Calculated band gaps for crystals that contain fluorine

Calculated band gaps for 11 crystals that contain fluorine (PBEsol+D3(BJ), GPAW). The crystal structures used here come from relaxations done with r2SCAN. The mean atomic mass needs no calculation beyond the formula.

| crystal | structure | mean atomic mass (u) | band gap (eV) |
|---|---|---|---|
| Cs3HF2 | Immm | 72.96 | 3.2 |
| CsKF2 | P4/mmm | 52.50 | 5.0 |
| Au5Cl4F | I4/mmm | 114.56 | 0.9 |
| K2LiF6 | P-62m | 22.12 | 0.0 |
| LiAu2F6 | P321 | 57.21 | 0.0 |
| Rb2SiF6 | Fm-3m | 34.78 | 7.3 |
| LiIn2F6 | P321 | 38.95 | 0.0 |
| Sr2Au2SeSF2 | P4mm | 89.78 | 0.3 |
| KClF4 | I4/mcm | 25.09 | 3.5 |
| LiCu2F6 | P321 | 27.56 | 0.0 |
| RbCdCO3F | P-6m2 | 39.55 | 1.6 |

In this table the mean atomic mass and the band gap show no clear relation. Averaged over the 4 crystals that contain lithium, the band gap is 0.0 eV. The remaining crystals average 3.1 eV.